Below are effective hole mass and minimum direct gap of 14 crystals that contain indium. They come from LDA calculations run in SIESTA. These calculations start from structures already relaxed with r2SCAN. The mean atomic mass comes directly from the formula, not from the calculations.

```
crystal	structure	hole mass (mₑ)	mean atomic mass (u)	minimum direct gap (eV)
InAlN2	Pna2_1	0.529	42	1.75
Y2In3BN6	Cm	1.163	51	0.86
Sc2AlInN4	C2/m	0.636	36	1.74
YSc2InN4	C2/m	0.528	44	1.19
Hf2InPt2Sb	I-42d	0.489	164	0.89
Y6ScInN8	P2/m	0.425	50	0.38
ScInO3	P6_3/mmc	1.382	42	2.30
Ga5InN6	P3m1	0.475	46	0.80
ScGa2In3N6	C2	0.631	51	1.28
YScIn2N4	R-3m	0.595	52	1.86
ScAlInN3	P3m1	0.522	38	1.13
ScAl2In3N6	C2	0.589	44	2.04
InHO2	Pmn2_1	0.964	37	1.84
ZnIn4CdSe8	C2	0.242	91	0.86
```

- Crystals with a larger effective hole mass mostly have a larger minimum direct gap as well.
- Y2In3BN6 and InAlN2 go against the tendency. The effective hole mass is larger for Y2In3BN6, at 1.163 mₑ against 0.529 mₑ. Its minimum direct gap is still smaller, at 0.86 eV against 1.75 eV.
- Of all entries, ScInO3 has the largest effective hole mass (1.382 mₑ). ZnIn4CdSe8 has the smallest (0.242 mₑ).

Whether all of these crystals can be made is not shown by the calculations. Some exist only on paper.